## Table of minimum direct gaps for crystals that contain selenium

The table below gives the minimum direct gaps of 12 crystals that contain selenium, calculated with LAK in VASP. Before these calculations, the crystal structures were relaxed with r2SCAN. Unlike the other values, the mean atomic mass is fixed by the formula and was not calculated.

| crystal | structure | minimum direct gap (eV) | mean atomic mass (u) |
|---|---|---|---|
| Tl3SeO4F | I4/mcm | 3.497 | 86.1 |
| Ba2CdSe3 | Pnma | 2.511 | 104.0 |
| MgCdSe2 | P3m1 | 2.144 | 73.7 |
| Pb6SeS5 | P-6m2 | 1.879 | 123.5 |
| Sc4TeSeO4 | Cmmm | 1.465 | 45.0 |
| Mg2GeSnSe6 | R3 | 0.830 | 71.4 |
| Cr4Se3S3 | R3 | 0.600 | 54.1 |
| ZnSn2Pb3Se6 | P4mm | 0.584 | 116.5 |
| Hg5PbSe3S3 | Cm | 0.478 | 128.6 |
| SnPbTeSe | P4/nmm | 0.287 | 133.1 |
| Y4Sb2Se3 | P-43m | 0.210 | 92.9 |
| Mg2SnSe2S | I4mm | 0.206 | 59.6 |

The minimum direct gap ranges from 0.206 eV for Mg2SnSe2S to 3.497 eV for Tl3SeO4F. No clear pattern links the minimum direct gap to the mean atomic mass in these data. The 4 crystals that contain tin have a mean minimum direct gap of 0.477 eV, against 1.598 eV for the rest.